Computed band gap, formation energy, maximum zone-centre phonon frequency without LO shift and minimum optical phonon frequency for crystals of space group P6_3mc that contain oxygen

Using VASP 6.6.1 at the PBEsol level, I obtained the band gap, formation energy, maximum zone-centre phonon frequency without LO shift and minimum optical phonon frequency for 10 crystals of space group P6_3mc that contain oxygen, as tabulated below.

```
crystal,band gap (eV),formation energy (eV/atom),"max. phonon at Γ, no LO shift (cm⁻¹)",min. optical phonon at Γ (cm⁻¹)
AlTlCO,0.0,-0.1945,708,29
AlGaCO,0.7,-0.7825,826,75
CaInAsO,0.8,-1.4561,541,47
CaAlSbO,1.3,-1.6414,756,56
YAlCO,1.3,-1.7132,773,102
CuCNO,1.4,-0.1153,2394,-86
CaGaAsO,1.6,-1.6480,614,54
MgZnO2,1.6,-2.0928,632,78
CaAlPO,2.2,-1.9616,779,97
TiCO4,3.5,-2.0581,1199,-74
```

I observe a tendency for the formation energy to decrease as the band gap increases, with some exceptions. An exception is found for CuCNO and CaInAsO: the band gap of CuCNO is larger (1.4 eV against 0.8 eV), yet its formation energy is higher (-0.1153 eV/atom against -1.4561 eV/atom).

The 5 crystals that contain carbon have a mean formation energy of -0.9727 eV/atom, against -1.7600 eV/atom for the rest. CuCNO shows the highest formation energy in the table, -0.1153 eV/atom, while MgZnO2 shows the lowest, -2.0928 eV/atom. Where a phonon frequency in this table is negative, it represents an imaginary mode. I take this as evidence that the structure is not stable in this form.